Here we compare 18 crystals that contain calcium by their formation energy and mean nearest-neighbour distance. The values are not measured but calculated, with MACE-MPA-0 in MACE.

| crystal | formation energy (eV/atom) | mean nearest-neighbour distance (Å) |
|---|---|---|
| CaZnSO (Pmm2) | -1.5902 | 2.2900 |
| CaLiHfNbO6 (F-43m) | -2.9516 | 2.1745 |
| CaSn2PbO6 (R3m) | -1.8953 | 2.1195 |
| CaTiO3 (R3m) | -3.2403 | 1.9875 |
| SrCaPb2S6 (I-42m) | -0.8346 | 2.5791 |
| CaZn6CdS8 (P-42m) | -0.8884 | 2.4099 |
| Ca3VAs2C (P-6m2) | -0.2377 | 2.5870 |
| CaMg5GeSnO2 (Amm2) | -1.2013 | 2.3478 |
| CaNiH3 (cubic perovskite) | -0.5353 | 1.9169 |
| Ca2RuSnO6 (I4/m) | -2.0923 | 2.1075 |
| SrCa3Nb2O9 (P-3m1) | -2.8845 | 2.1141 |
| BaCaRu2O6 (Fm-3m) | -1.8189 | 2.1671 |
| Ca4Te3Se (P-4m2) | -1.5124 | 2.9924 |
| CaMgSn2O6 (R3) | -2.3187 | 2.0971 |
| Ca2AuN (Heusler) | -0.2680 | 2.9629 |
| CaHfAl2O6 (P4/mmm) | -3.0412 | 1.9807 |
| CaLiNbSnO6 (F-43m) | -2.3619 | 2.1654 |
| CaSi2 (I4_1/amd) | -0.3642 | 2.5588 |

The highest formation energy in the table belongs to Ca3VAs2C, at -0.2377 eV/atom, and the lowest to CaTiO3, at -3.2403 eV/atom. There is a tendency for formation energy and mean nearest-neighbour distance to go together: a higher formation energy generally comes with a larger mean nearest-neighbour distance. The tendency has exceptions. One is CaNiH3, which has a higher formation energy than CaLiHfNbO6 (-0.5353 eV/atom against -2.9516 eV/atom) but a mean nearest-neighbour distance of 1.9169 Å, smaller than the 2.1745 Å of CaLiHfNbO6. The calculations leave open whether each of these crystals can be made, and some of them have so far existed only on paper.